Crystals that contain palladium: volume per atom and density

Using MEAM in LAMMPS, we calculated the volume per atom and density of 12 crystals that contain palladium, and the results are listed below. The mean atomic mass is not a calculated result. It follows directly from the formula.

\begin{tabular}{lrrr}
\hline
crystal & volume per atom (Å³) & mean atomic mass (u) & density (g/cm³) \\
\hline
Ti2Pd3 (Cmcm) & 15.297 & 83.0 & 9.01 \\
Co6Pd (P-3m1) & 11.704 & 65.7 & 9.32 \\
Ni3Pd (Pmmn) & 12.077 & 70.6 & 9.71 \\
FePd (R-3m) & 13.685 & 81.1 & 9.84 \\
Cu4Pd (P4\_2/m) & 12.013 & 72.1 & 9.97 \\
Co5Pd3 (Amm2) & 12.585 & 76.7 & 10.13 \\
Ni3Pd2 (Immm) & 12.639 & 77.8 & 10.22 \\
CoPd (P-3m1) & 13.041 & 82.7 & 10.53 \\
CoPd (C2/m) & 12.933 & 82.7 & 10.62 \\
CoPd (Pmma) & 12.878 & 82.7 & 10.66 \\
CuPd (CsCl type) & 12.704 & 85.0 & 11.11 \\
NiPd5 (P-3m1) & 14.220 & 98.5 & 11.50 \\
\hline
\end{tabular}

On the whole, mean atomic mass and volume per atom go together here: where the mean atomic mass is higher, the volume per atom is usually larger too. Counterexample: CuPd, mean atomic mass 85.0 u, volume per atom 12.704 Å³, against FePd, mean atomic mass 81.1 u, volume per atom 13.685 Å³. The mean atomic mass is higher for CuPd, the volume per atom smaller. The table spans volume per atom values from 11.704 Å³ for Co6Pd up to 15.297 Å³ for Ti2Pd3.